### Bulk modulus and longitudinal speed of sound of crystals of 5 elements

This brief covers 10 crystals of 5 elements. For each, it gives bulk modulus and longitudinal speed of sound. The values come from PBEsol calculations run in the unnamed plane-wave code.

| crystal | structure | bulk modulus (GPa) | longitudinal speed of sound (km/s) |
|---|---|---|---|
| Zn3CdSiSnO8 | R3m | 165.45 | 5.7 |
| BaSrHfTiO6 | Pmm2 | 152.43 | 6.3 |
| Al2Ga3InAs2N4 | P1 | 129.56 | 6.3 |
| Y2Cu2SeSO2 | Imma | 96.40 | 5.0 |
| Al2GaInSbAs3 | Cm | 60.70 | 4.7 |
| ZnAg2SnSe3S | Cm | 58.33 | 3.8 |
| AlGaInSb2P | C222_1 | 56.95 | 4.5 |
| Zn3In3As2PTe3 | Cm | 53.95 | 4.0 |
| CdAg2PbTeS3 | Cm | 52.12 | 3.4 |
| Cs2Ag4IBrCl4 | Pm | 9.63 | 1.8 |

The trend is positive. A higher bulk modulus usually comes with a higher longitudinal speed of sound. Not every pair fits. For Zn3CdSiSnO8, the bulk modulus is 165.45 GPa, higher than the 129.56 GPa of Al2Ga3InAs2N4. Its longitudinal speed of sound of 5.7 km/s is lower than the 6.3 km/s of Al2Ga3InAs2N4.